## Computed Poisson's ratio, lattice parameter a and elastic constant C44 in crystals with the rock-salt structure that contain sulfur

For 7 crystals with the rock-salt structure that contain sulfur I calculated the Poisson's ratio, lattice parameter a and elastic constant C44 with PET-OMat-S, using UPET, and the following table sets out the results.

```
crystal  Poisson's ratio  a (Å)  C44 (GPa)
NiS                 0.34   4.73      24.08
MnS                 0.17   4.97      43.89
ScS                 0.32   5.22      21.03
YS                  0.36   5.53       8.33
CeS                 0.26   5.69      20.29
SnS                 0.30   5.85      12.49
LaS                 0.32   5.88      14.46
```

I find the highest elastic constant C44 for MnS, at 43.89 GPa, and the lowest for YS, at 8.33 GPa. Where the elastic constant C44 is higher, the lattice parameter a is mostly smaller. I would point to LaS and YS as a case that goes against this. Although LaS has the higher elastic constant C44 (14.46 GPa, compared with 8.33 GPa), its lattice parameter a (5.88 Å) is larger than that of YS (5.53 Å).